### Calculated electron affinity, ionisation energy and minimum direct gap of films with (11-20) faces

This table contains 11 films with (11-20) faces. Their electron affinity, ionisation energy and minimum direct gap were not taken from experiment but calculated with revPBE in VASP. The geometries are those obtained from an earlier relaxation with PBEsol.

\begin{tabular}{lrrrrr}
\hline
crystal & crystal structure & film & electron affinity (eV) & ionisation energy (eV) & minimum direct gap (eV) \\
\hline
ZrSiC2(11-20) & R3m & 9.9 Å & 2.656 & 3.5 & 0.9 \\
GeSn2C(11-20) & R3m & 5.9 Å & 4.035 & 4.2 & 0.4 \\
ScAlN2(11-20) & P3m1 & 6.7 Å & 1.966 & 4.2 & 2.3 \\
GeSn2Te2Se(11-20) & P3m1 & 4.3 Å & 3.657 & 4.5 & 0.9 \\
AsP(11-20) & – & 9 Å, As at the surface & 4.638 & 4.8 & 0.2 \\
Si2GeSn(11-20) & R3m & 4.1 Å, H-capped & 2.882 & 4.9 & 2.1 \\
Si2GeC(11-20) & R3m & 3.5 Å & 4.075 & 4.9 & 1.1 \\
GaAlAs2(11-20) & R3m & 8.0 Å & 4.004 & 5.1 & 1.5 \\
CdHgTeS(11-20) & R3m & 8.7 Å & 4.012 & 5.2 & 1.2 \\
YNbSN2(11-20) & P-6m2 & 7.3 Å & 4.596 & 5.4 & 0.8 \\
Al2AsP(11-20) & R3m & 5.9 Å & 5.027 & 5.4 & 0.3 \\
\hline
\end{tabular}

The minimum direct gap and the electron affinity largely run in opposite directions: the larger the electron affinity, the smaller the minimum direct gap in most cases. One deviation is found for GaAlAs2(11-20) and ZrSiC2(11-20). The electron affinity is 4.004 eV for GaAlAs2(11-20) and 2.656 eV for ZrSiC2(11-20), while the minimum direct gap is 1.5 eV and 0.9 eV, so the minimum direct gap of GaAlAs2(11-20) is larger despite its larger electron affinity. The minimum direct gap ranges from 0.2 eV for AsP(11-20) to 2.3 eV for ScAlN2(11-20).